The following table reports the net spin moment per atom, density of states near the Fermi level, Fermi velocity and degree of spin polarisation near the Fermi level of 11 crystals of two elements. All values were computed at the PBEsol level with GPAW.

| crystal | structure | net moment per atom (μB) | DOS within 0.2 eV of the Fermi level (states/eV per atom) | mean Fermi velocity (×10⁵ m/s) | degree of spin polarisation (%) |
|---|---|---|---|---|---|
| CePt | Cmcm | 0.170 | 3.3 | 1.193 | 43.9 |
| MgCo | WC type | 0.644 | 1.3 | 2.467 | 64.0 |
| Ta2Co | antifluorite | 0.264 | 1.2 | 3.321 | 12.8 |
| Ag3Mo | Fm-3m | 0.151 | 1.1 | 1.728 | 52.9 |
| CoIr | P3m1 | 0.794 | 1.1 | 3.485 | 20.9 |
| FeNi | I4_1/amd | 1.632 | 1.0 | 2.578 | 64.7 |
| CoAg3 | Pmm2 | 0.428 | 1.0 | 2.622 | 71.7 |
| Fe3Au | Cu3Au type | 1.948 | 1.0 | 3.551 | 67.8 |
| GaNi3 | Cu3Au type | 0.190 | 0.9 | 2.356 | 41.2 |
| GaRu3 | Fm-3m | 0.322 | 0.9 | 2.295 | 13.5 |
| FeNi | Pmmn | 1.563 | 0.9 | 2.835 | 47.9 |

In general, a higher Fermi velocity is accompanied by a larger net spin moment per atom. Not all crystals follow this pattern. The Fermi velocity is higher for Ta2Co (3.321 ×10⁵ m/s) than for MgCo (2.467 ×10⁵ m/s), whereas the net spin moment per atom of Ta2Co (0.264 μB) is smaller than that of MgCo (0.644 μB). Despite a similar Fermi velocity, 3.485 ×10⁵ m/s for CoIr and 3.551 ×10⁵ m/s for Fe3Au, the two crystals differ considerably in net spin moment per atom: 0.794 μB and 1.948 μB. Averaged over the 3 crystals that contain iron, the net spin moment per atom is 1.714 μB, and over the others 0.370 μB.